The table below lists the longitudinal speed of sound and band gap of 16 crystals of space group Pm that contain phosphorus, all calculated with PBEsol in the unnamed code.

```
crystal	longitudinal speed of sound (km/s)	band gap (eV)
SbP3	4.5	0.00
GaIn3As2P2	4.5	0.00
AlGa5As3PN2	5.5	0.00
AlGa5As3P2N	5.5	0.00
Al2GaIn2B3P8	6.8	0.31
Al4Ga2Sb3As2P	5.0	0.31
Al4Ga2Sb3P3	5.3	0.34
GaInAsP	4.8	0.34
Ga3InAs2P2	5.1	0.54
Al2Ga3In2BP8	6.2	0.68
AlGa5As3P3	5.6	1.13
AlGa3As2P2	5.7	1.17
Al2Ga4As3P3	5.7	1.17
Al3Ga2InP6	6.4	1.35
Al3GaP4	7.3	1.53
Al4As3P	6.2	1.56
```

The longitudinal speed of sound of AlGa5As3PN2 and of AlGa5As3P3 is nearly identical, at 5.5 km/s and 5.6 km/s, yet the band gap is 0.00 eV for AlGa5As3PN2 and 1.13 eV for AlGa5As3P3. A higher longitudinal speed of sound tends to go with a larger band gap, although not in every case.

One exception is Al2GaIn2B3P8 against AlGa5As3P3: Al2GaIn2B3P8 has the higher longitudinal speed of sound (6.8 km/s against 5.6 km/s), yet its band gap is smaller, at 0.31 eV compared with 1.13 eV. Likewise, AlGa5As3PN2 and GaInAsP do not follow the trend. The longitudinal speed of sound of AlGa5As3PN2 is higher, at 5.5 km/s against 4.8 km/s for GaInAsP, yet the band gap of AlGa5As3PN2, 0.00 eV, is smaller than that of GaInAsP, 0.34 eV. Averaged over the 12 entries that contain aluminium, the band gap comes to 0.80 eV, against 0.22 eV for the remaining crystals.